Point defects in crystals that contain oxygen: maximum gap near the Fermi level and maximum atomic spin moment

The table below lists maximum gap near the Fermi level and maximum atomic spin moment for 9 point defects in crystals that contain oxygen, calculated with LAK in VASP. Structural relaxation was done separately, with PBEsol, before these runs.

```
crystal     crystal structure                                                             defect  max. gap near the Fermi level (eV)  max. spin moment of an atom (μB)
LiTaGeO5                 C2/c                                       Ta vacancy, cell of 31 atoms                                2.68                               0.8
Ba2SrSn3O9             P4/mmm                                          V-doped, cell of 30 atoms                                1.16                               1.0
Mg4ZnO5                  C2/m                                         As-doped, cell of 30 atoms                                1.86                               0.4
ScAl2InO6                  R3                                       Sc vacancy, cell of 39 atoms                                3.58                               0.5
NiO                      R-3m                                   H interstitial, cell of 29 atoms                                2.04                               1.6
CsAlO2               I4_1/amd  Hg-doped, −1% biaxial strain in the (001) plane, cell of 32 atoms                                3.42                               0.1
AlGaO3                    R32                                          N-doped, cell of 40 atoms                                2.78                               0.6
GdB3O6                   C2/c                                          Y-doped, cell of 40 atoms                                5.28                               6.7
Na2NbBiO6                  R3                         Na vacancy (site 1 of 2), cell of 29 atoms                                1.42                               0.1
```

No clear link between maximum gap near the Fermi level and maximum atomic spin moment appears in these data.